Lattice parameter b and lattice parameter a in crystals of space group Imma

This table covers 7 crystals of space group Imma. Its columns hold the lattice parameter b and lattice parameter a, which we obtain from r2SCAN+D3(BJ) calculations in the unnamed plane-wave code.

<table>
<tr><th>crystal</th><th>b (Å)</th><th>a (Å)</th></tr>
<tr><td>WSnS4</td><td>7.4878</td><td>6.729</td></tr>
<tr><td>TiWS4</td><td>6.9313</td><td>6.605</td></tr>
<tr><td>ScZnGaO4</td><td>6.1009</td><td>5.949</td></tr>
<tr><td>LaYI2O2</td><td>5.7244</td><td>5.709</td></tr>
<tr><td>LaGaO3</td><td>7.7307</td><td>5.470</td></tr>
<tr><td>MgSnO2</td><td>5.5236</td><td>5.461</td></tr>
<tr><td>LaAlO3</td><td>7.5481</td><td>5.342</td></tr>
</table>

The lattice parameter a ranges from 5.342 Å for LaAlO3 to 6.729 Å for WSnS4. In this table, the lattice parameter a and the lattice parameter b show no clear relation. If we take the 3 crystals that contain lanthanum, their lattice parameter a averages 5.507 Å. The rest average 6.186 Å.